**Calculated values of densities of states near the Fermi level for crystals that contain tungsten**

The table lists 9 crystals that contain tungsten together with their densities of states near the Fermi level, calculated with optB88-vdW in SIESTA 5.4.2. The geometries on which these values rest were obtained by relaxation with r2SCAN. Unlike the other columns, the mean atomic mass is obtained from the formula and not from calculation.

| crystal | structure | DOS within 0.2 eV of the Fermi level (states/eV per atom) | mean atomic mass (u) |
|---|---|---|---|
| AuW | CsCl type | 1.305 | 190.41 |
| Ti4W5 | P-3m1 | 1.267 | 123.41 |
| V4W3 | I4/mmm | 0.992 | 107.90 |
| ZrWGe2 | P-6m2 | 0.899 | 105.08 |
| AlCuW | Imma | 0.326 | 91.46 |
| ZrWSi2 | P-6m2 | 0.776 | 82.81 |
| ZrWN2 | Pmma | 0.291 | 75.77 |
| VWN2 | Pmma | 0.495 | 65.70 |
| TiNbWSi6 | P2 | 0.345 | 54.79 |

The highest density of states near the Fermi level in the table belongs to AuW, with 1.305 states/eV per atom, and the lowest to ZrWN2, with 0.291 states/eV per atom. A higher mean atomic mass goes, as a rule, with a higher density of states near the Fermi level. A counterexample is provided by AlCuW and VWN2. The mean atomic mass is 91.46 u for AlCuW and 65.70 u for VWN2, so that of AlCuW is higher. The density of states near the Fermi level is 0.326 states/eV per atom for AlCuW and 0.495 states/eV per atom for VWN2, so that of AlCuW is lower. Likewise, ZrWN2 has a higher mean atomic mass than TiNbWSi6, at 75.77 u compared with 54.79 u, but the density of states near the Fermi level of ZrWN2 (0.291 states/eV per atom) is lower than that of TiNbWSi6 (0.345 states/eV per atom).